Calculated distance to the site's neighbours and change in volume per atom for point defects in crystals that contain palladium

This table gives calculated distance to the site's neighbours and change in volume per atom of 8 point defects in crystals that contain palladium. The calculations were done with PBE in VASP.

| crystal | crystal structure | defect | mean distance to neighbours (Å) | change in volume (%) |
|---|---|---|---|---|
| BaPd2P2 | P4/mmm | 12.5% La | 3.41 | -1.681 |
| HfPdSi | Pnma | 12.5% Ta | 3.03 | -0.918 |
| Mg3Pd3Sn2 | Pmm2 | 25% Al | 2.88 | -2.471 |
| Li2CdPd | Heusler | 25% In | 2.75 | -0.224 |
| PdPtTe2 | Pm | 25% Al | 2.74 | 1.054 |
| PdRuSi2 | Pmn2_1 | 25% Zn | 2.59 | 1.801 |
| PdPt3Si2 | C222 | 25% As | 2.57 | 2.902 |
| CoPdO2 | R-3m | 7.14% N | 1.88 | -0.156 |

Crystals with larger changes in volume per atom mostly have smaller distances to the site's neighbours. PdRuSi2 with 25% Zn and CoPdO2 with 7.14% N go against this. PdRuSi2 with 25% Zn has the larger change in volume per atom (1.801 % against -0.156 %), yet its distance to the site's neighbours, 2.59 Å, is larger than that of CoPdO2 with 7.14% N, 1.88 Å. PdPt3Si2 with 25% As and Mg3Pd3Sn2 with 25% Al mark the two ends of the range in change in volume per atom, with 2.902 % and -2.471 %. Crystals that contain silicon, 3 in number, average 1.262 % in change in volume per atom, compared with -0.696 % for the rest.